Volume per atom, minimum optical phonon frequency and maximum zone-centre phonon frequency without LO shift for a set of crystals that contain tellurium

For 10 crystals that contain tellurium, the volume per atom, minimum optical phonon frequency and maximum zone-centre phonon frequency without LO shift were calculated with AM05 using VASP 6.6.1, and the results are collected in the following table.

| crystal | volume per atom (Å³) | min. optical phonon at Γ (cm⁻¹) | max. phonon at Γ, no LO shift (cm⁻¹) |
|---|---|---|---|
| Be4Te3O (P-43m) | 17.39 | 99 | 552.80 |
| Ga3CuP2Te2 (P-4m2) | 23.37 | 51 | 338.51 |
| AlAgTe2 (P3m1) | 26.25 | 58 | 290.10 |
| AlCuTe2 (P3m1) | 27.27 | 35 | 356.92 |
| CdPbTeSe (R3m) | 27.87 | 53 | 128.49 |
| SrMgTe2 (P4/mmm) | 31.99 | -53 | 164.23 |
| Mg3ZnTe4 (P-43m) | 32.37 | 53 | 269.10 |
| SnPb3Te4 (C2/m) | 33.10 | 35 | 107.48 |
| MgTe (wurtzite) | 33.82 | 39 | 257.25 |
| CdTe (wurtzite) | 34.68 | 28 | 140.94 |

On the whole, a larger volume per atom goes with a lower maximum zone-centre phonon frequency without LO shift in this table. An exception to the tendency is found in MgTe and CdPbTeSe, where the volume per atom is larger for MgTe (33.82 Å³ versus 27.87 Å³) while the maximum zone-centre phonon frequency without LO shift of MgTe is higher (257.25 cm⁻¹ versus 128.49 cm⁻¹). In the comparison of CdTe with SnPb3Te4, the tendency is broken once more. Here CdTe has the larger volume per atom of the two, at 34.68 Å³ against 33.10 Å³, whereas its maximum zone-centre phonon frequency without LO shift of 140.94 cm⁻¹ is higher than the 107.48 cm⁻¹ of SnPb3Te4. Averaged over the 3 crystals that contain magnesium, the volume per atom is 32.73 Å³. For the remaining crystals the mean is 27.13 Å³. The volume per atom spans from 17.39 Å³ for Be4Te3O up to 34.68 Å³ for CdTe.

In the table, negative phonon frequencies stand for imaginary frequencies, which indicate that the structure is not stable in this form.